**Point defects in crystals that contain tellurium and their change in volume per atom and substitution energy**

We worked through 18 point defects in crystals that contain tellurium in VASP, computing the change in volume per atom and substitution energy of each with rev-vdW-DF2, and the results went into the table below.

```
crystal      crystal structure                                                             defect  change in volume (%)  substitution energy (eV)
WMo3Te4Se4                P3m1                                          S-doped, cell of 48 atoms                 -0.79                     -1.20
WMoTe3S                   P3m1                                         Se-doped, cell of 24 atoms                 -0.97                     -0.67
WTe2                  P6_3/mmc                                         Se-doped, cell of 24 atoms                 -1.05                     -0.65
Sn2TeS3                   P3m1                                         Cl-doped, cell of 24 atoms                  1.43                     -0.34
GeSb4Te7                 P-3m1                                         Bi-doped, cell of 48 atoms                  0.34                     -0.22
CrSiTe3                    R-3                                         Al-doped, cell of 30 atoms                 -1.68                     -0.10
Mo4Te5S3                  P3m1                                          P-doped, cell of 36 atoms                 -1.71                      0.11
GaGe2SbTe5                P3m1                                         Hg-doped, cell of 36 atoms                 -0.82                      0.37
ZrHf2Te2Se4               P3m1                                          I-doped, cell of 36 atoms                  1.32                      0.39
SnPbTe2                   Amm2                                         Al-doped, cell of 24 atoms                 -1.24                      0.43
Sb2Te3                    R-3m                                         Hg-doped, cell of 35 atoms                 -0.58                      0.53
WTeSe                    P-6m2                                          P-doped, cell of 24 atoms                 -1.33                      0.94
MoTeSe                   P-3m1                                          P-doped, cell of 24 atoms                 -1.09                      0.98
TiMoTe3Se                 P3m1                                          P-doped, cell of 24 atoms                 -1.58                      0.99
NbWTeSe3                  P3m1  P-doped, −1% biaxial strain in the (0001) plane, cell of 24 atoms                 -1.01                      1.05
TaWTeSe3                  P3m1                                         Ga-doped, cell of 24 atoms                  2.76                      2.30
TaMoTe2Se2                P3m1                                         In-doped, cell of 24 atoms                  3.07                      3.02
Mo2TeSe3                  P3m1                                         In-doped, cell of 24 atoms                  2.63                      3.62
```

Of all the crystals, In-doped Mo2TeSe3 had the highest substitution energy, 3.62 eV, and S-doped WMo3Te4Se4 had the lowest substitution energy, -1.20 eV. Put side by side, substitution energy and change in volume per atom showed no clear relation for these crystals. The 9 crystals that contain selenium had a mean substitution energy of 1.34 eV, compared with -0.06 eV for the others. Each defect was neutral, and its energy counted atoms as exchanged with the pure elements.